**Computed density of states near the Fermi level, substitution energy and change in volume per atom for zirconium-doped crystals**

Using HSE06 in the unnamed plane-wave code, we calculated the density of states near the Fermi level, substitution energy and change in volume per atom of 11 zirconium-doped crystals, and the results are collected in the table below.

```
crystal,crystal structure,defect,DOS within 0.4 eV of the Fermi level (states/eV per atom),substitution energy (eV),change in volume (%)
HfB2,P6/mmm,"Zr-doped, cell of 24 atoms",0.087,-0.09,0.37
NiSi2,fluorite,"Zr-doped, cell of 24 atoms",0.298,2.86,5.96
MoN,P6_3mc,"Zr-doped, cell of 32 atoms",0.317,-1.77,1.34
Cu3BiSe4,I-42m,"Zr-doped, cell of 32 atoms",0.319,-3.13,-0.85
TiAg,P4/nmm,"Zr-doped, cell of 32 atoms",0.322,0.15,1.29
IrO2,P4_2/mnm,"Zr-doped, cell of 24 atoms",0.330,-7.22,2.92
MoP,WC type,"Zr-doped, cell of 36 atoms",0.335,-0.70,1.46
Hf5N4,R-3m,"Zr-doped, cell of 36 atoms",0.353,-0.19,0.14
Ta4Ru3W,I4/mmm,"Zr-doped, cell of 32 atoms",0.517,-0.55,0.57
Ti5Se4,I4/m,"Zr-doped, cell of 27 atoms",0.538,-0.03,1.77
TiAl,P4/mmm,"Zr-doped, cell of 32 atoms",0.604,0.09,1.29
```

For change in volume per atom, Zr-doped NiSi2 sits at the upper end of the table with 5.96 % and Zr-doped Cu3BiSe4 at the lower end with −0.85 %. There is no obvious pattern linking the change in volume per atom to the substitution energy in this set.

The defects are taken to be neutral, and the energies count atoms as exchanged with the elements in their pure form.